In this exercise we work with 12 phosphorus-doped crystals that contain arsenic, whose change in volume per atom, distance to the site's neighbours and substitution energy were computed at the MACE-MPA-0 level in MACE.

```
crystal    crystal structure                     defect  change in volume (%)  mean distance to neighbours (Å)  substitution energy (eV)
Cu3AsS4               Pmn2_1  P-doped, cell of 32 atoms                  −1.3                            2.115                      −0.5
SrIn2As2            P6_3/mmc  P-doped, cell of 30 atoms                  −0.8                            2.689                       0.0
YAs                rock salt  P-doped, cell of 32 atoms                  −0.6                            2.882                      −0.1
MgGeAs2                I-42d  P-doped, cell of 32 atoms                  −0.6                            2.378                       0.7
TiAs                P6_3/mmc  P-doped, cell of 32 atoms                  −0.7                            2.561                      −0.3
FeReAs                 P-62m  P-doped, cell of 27 atoms                  −1.0                            2.173                      −1.7
SrAl2InAs               P3m1  P-doped, cell of 30 atoms                  −0.9                            2.588                       0.0
GaInAs2                  R3m  P-doped, cell of 28 atoms                  −1.0                            2.508                      −0.2
Al4SbAs3                 R3m  P-doped, cell of 32 atoms                  −0.8                            2.412                      −0.2
ZnGeAs2                I-42d  P-doped, cell of 32 atoms                  −0.9                            2.397                      −0.1
CrNiAs                 P-62m  P-doped, cell of 27 atoms                  −1.6                            2.361                      −0.9
Mg2As2O7                C2/m  P-doped, cell of 33 atoms                  −2.5                            1.555                      −3.9
```

Next, set change in volume per atom against distance to the site's neighbours. On the whole, the crystals with a larger change in volume per atom are those with a larger distance to the site's neighbours. P-doped MgGeAs2 runs against this trend. Its change in volume per atom is larger than that of P-doped SrAl2InAs (−0.6 % against −0.9 %), yet its distance to the site's neighbours is smaller (2.378 Å against 2.588 Å). The distance to the site's neighbours ranges from 1.555 Å for P-doped Mg2As2O7 up to 2.882 Å for P-doped YAs.

We treat the defects as neutral and take their energies for exchange of atoms with the pure elements.